## Table of elastic constant C44, mean nearest-neighbour distance, formation energy and bulk modulus for crystals that contain nitrogen

The table below lists the elastic constant C44, mean nearest-neighbour distance, formation energy and bulk modulus of 13 crystals that contain nitrogen. All values were calculated with MACE-MPA-0 in MACE.

| crystal | structure | C44 (GPa) | mean nearest-neighbour distance (Å) | formation energy (eV/atom) | bulk modulus (GPa) |
|---|---|---|---|---|---|
| Y3InN | Pm-3m | 64.41 | 2.6187 | -1.04 | 83.9 |
| In6As3P2N | P31m | 19.60 | 2.4473 | -0.14 | 61.7 |
| ScTi4AlN2 | P-6m2 | 31.01 | 2.3054 | -1.05 | 131.6 |
| Hf5NbC2N4 | P-3m1 | 168.73 | 2.2605 | -1.48 | 279.8 |
| NaLi3Nb4N8 | R-3m | 48.52 | 2.1791 | -0.85 | 132.5 |
| ZrCrN2 | P-3m1 | 79.00 | 2.1726 | -0.78 | 188.8 |
| WMo7N8 | P-6m2 | 194.87 | 2.1593 | -0.39 | 422.0 |
| Mg4ReN4 | P-43m | 17.39 | 2.0667 | -0.12 | 87.3 |
| Mn2NCl | P-4m2 | 8.56 | 2.0320 | -0.29 | 69.4 |
| TaW5N6 | P3m1 | 49.49 | 1.9937 | -0.25 | 184.2 |
| Mn2N | P-31m | 85.53 | 1.9419 | -0.37 | 101.3 |
| AlGa5N6 | R3 | 84.76 | 1.9386 | -0.69 | 158.6 |
| Zr2CN4 | P-3m1 | 30.85 | 1.7348 | -1.07 | 126.5 |

Among these crystals the elastic constant C44 is highest for WMo7N8 and lowest for Mn2NCl, with values of 194.87 GPa and 8.56 GPa. The bulk modulus and the elastic constant C44 tend to go together here. Where the bulk modulus is higher, the elastic constant C44 is mostly higher as well. Compare TaW5N6 with Mn2N: the bulk modulus of TaW5N6 is higher (184.2 GPa against 101.3 GPa), while its elastic constant C44 is lower (49.49 GPa against 85.53 GPa). This runs against the tendency. Another case that does not follow the tendency involves ScTi4AlN2 and Y3InN. With 131.6 GPa, the bulk modulus of ScTi4AlN2 is higher than the 83.9 GPa of Y3InN, while the elastic constant C44 of ScTi4AlN2 is lower, 31.01 GPa against 64.41 GPa.